## Computed maximum gap near the Fermi level and distance to the site's neighbours of sulfur-doped crystals that contain tellurium

This table gives calculated values of the maximum gap near the Fermi level and distance to the site's neighbours for 6 sulfur-doped crystals that contain tellurium. The calculations used LDA and were carried out in CP2K.

| crystal | crystal structure | defect | max. gap near the Fermi level (eV) | mean distance to neighbours (Å) |
|---|---|---|---|---|
| Sc2Ge2Te5 | P-3m1 | S-doped, cell of 36 atoms | 0.55 | 2.7547 |
| GeBi2Te4 | R-3m | S-doped, cell of 28 atoms | 0.42 | 2.7579 |
| Sb4Te3Se3 | – | S-doped, sheet, cell of 20 atoms | 0.42 | 2.6623 |
| GeSb2Te2Se2 | R3m | S-doped, cell of 28 atoms | 0.34 | 2.9218 |
| GeBi4Te7 | P-3m1 | S-doped, cell of 36 atoms | 0.30 | 2.7704 |
| Ge2SnTe2Se | P3m1 | S-doped, cell of 24 atoms | 0.24 | 2.7843 |

Among the crystals in the table, S-doped Sc2Ge2Te5 has the largest maximum gap near the Fermi level, at 0.55 eV, and S-doped Ge2SnTe2Se has the smallest maximum gap near the Fermi level, at 0.24 eV. Crystals with a larger distance to the site's neighbours generally have a smaller maximum gap near the Fermi level, although the relation is not strict. S-doped Sc2Ge2Te5 and S-doped Sb4Te3Se3 do not follow the tendency. The distance to the site's neighbours is 2.7547 Å for S-doped Sc2Ge2Te5 and 2.6623 Å for S-doped Sb4Te3Se3, so larger for S-doped Sc2Ge2Te5, while the maximum gap near the Fermi level of S-doped Sc2Ge2Te5 (0.55 eV) is larger than that of S-doped Sb4Te3Se3 (0.42 eV). The crystals S-doped Sc2Ge2Te5 and S-doped GeBi2Te4 are almost equal in distance to the site's neighbours (2.7547 Å and 2.7579 Å) but distinctly different in maximum gap near the Fermi level (0.55 eV and 0.42 eV).